Calculated volume per atom and density, crystals that contain sodium

This entry records the volume per atom and density of 10 crystals that contain sodium. The values came from PET-OMAD-S calculations run in UPET. Mean atomic masses were taken from the formulas, not from the calculations.

```
crystal    structure  volume per atom (Å³)  mean atomic mass (u)  density (g/cm³)
NaAsF6         Fm-3m                17.143                    26            2.566
Na3W4O12       Im-3m                12.126                    52            7.181
NaGaSnS4         I-4                25.651                    49            3.141
Na2LiTlF6      Fm-3m                13.883                    37            4.441
NaPF6          Fm-3m                15.225                    21            2.290
KNa3H4         Pm-3m                16.177                    14            1.438
NaS            P-62m                22.154                    28            2.063
Na2SO4          Fddd                12.764                    20            2.640
NaSbF6         Fm-3m                18.788                    32            2.858
KNa2Cl3         Immm                24.974                    32            2.121
```

A higher mean atomic mass tended to go with a higher density in this table. NaS and Na2SO4 were one exception. Although NaS had the higher mean atomic mass (28 u, against 20 u for Na2SO4), its density of 2.063 g/cm³ was lower than the 2.640 g/cm³ of Na2SO4. Why NaS was less dense than Na2SO4 despite heavier atoms: each atom took up more room (22.154 Å³ against 12.764 Å³). With density equal to mean atomic mass over volume per atom, this was the full explanation. KNa2Cl3 and NaAsF6 also went against the trend. KNa2Cl3 had the higher mean atomic mass of the two (32 u against 26 u), but its density was lower, at 2.121 g/cm³ against 2.566 g/cm³ for NaAsF6. Although the atoms of KNa2Cl3 were heavier on average, it was the less dense of the two. Its volume per atom was 24.974 Å³, compared with 17.143 Å³ for NaAsF6, and density is mean atomic mass divided by volume per atom. That explained it fully. The density ranged from 1.438 g/cm³ for KNa3H4 up to 7.181 g/cm³ for Na3W4O12.